### Calculated volume per atom, lattice parameter b and density of crystals of space group Pmma that contain copper

The volume per atom, lattice parameter b and density given below for 7 crystals of space group Pmma that contain copper were obtained from PBE calculations performed with CP2K. We note that the mean atomic mass follows from the composition and was not computed.

```
crystal  volume per atom (Å³)  mean atomic mass (u)  b (Å)  density (g/cm³)
CuPdSn2                20.619                   102  4.161             8.20
ZrTaCu2                16.426                   100  3.108            10.09
ZrNbCu2                16.527                    78  3.055             7.82
ZrTiCu2                16.309                    67  3.093             6.78
CuAuSn2                22.037                   124  4.261             9.38
ZrHfCu2                17.460                    99  3.244             9.43
CuW                    14.132                   124  2.708            14.53
```

As a rule, though not in every case, the volume per atom is larger for crystals whose lattice parameter b is larger. ZrTaCu2 and ZrNbCu2 provide a counterexample. The lattice parameter b of ZrTaCu2 is larger (3.108 Å against 3.055 Å), but the volume per atom of ZrTaCu2 is smaller (16.426 Å³ against 16.527 Å³).

Across the table, the lattice parameter b is largest for CuAuSn2 (4.261 Å) and smallest for CuW (2.708 Å). A mean lattice parameter b of 3.125 Å is found for the 4 crystals that contain zirconium, and a mean of 3.710 Å for all others.